Bulk modulus, mean nearest-neighbour distance and maximum zone-centre phonon frequency without LO shift of crystals of space group C2/m

Using SevenNet with SevenNet-0, we computed the bulk modulus, mean nearest-neighbour distance and maximum zone-centre phonon frequency without LO shift of 12 crystals of space group C2/m. The table gives the values.

| crystal | bulk modulus (GPa) | mean nearest-neighbour distance (Å) | max. phonon at Γ, no LO shift (cm⁻¹) |
|---|---|---|---|
| HfRuSn2O6 | 105.36 | 2.090 | 714.77 |
| ScIn2Cu3O6 | 128.78 | 1.933 | 656.15 |
| Cr3Fe4 | 130.47 | 2.423 | 234.33 |
| ZrHfSi4 | 146.39 | 2.570 | 404.19 |
| Zn4SiSnO8 | 156.33 | 1.924 | 641.49 |
| Y6ScAlN8 | 161.18 | 2.359 | 608.81 |
| Cu5Ir | 164.63 | 2.536 | 246.64 |
| Sc5In2N7 | 182.34 | 2.255 | 586.23 |
| Sc6AlN7 | 195.86 | 2.197 | 669.26 |
| Hf2TiWC4 | 256.61 | 2.206 | 685.85 |
| Zr3Ti2N5 | 285.48 | 2.191 | 503.27 |
| Ta5NbC6 | 310.31 | 2.233 | 632.13 |

There was a general trend in the table for the mean nearest-neighbour distance to be smaller when the maximum zone-centre phonon frequency without LO shift was higher. The trend did not hold for Hf2TiWC4 and Zn4SiSnO8: Hf2TiWC4 had the higher maximum zone-centre phonon frequency without LO shift (685.85 cm⁻¹, against 641.49 cm⁻¹ for Zn4SiSnO8), but its mean nearest-neighbour distance, 2.206 Å, was larger than that of Zn4SiSnO8, 1.924 Å.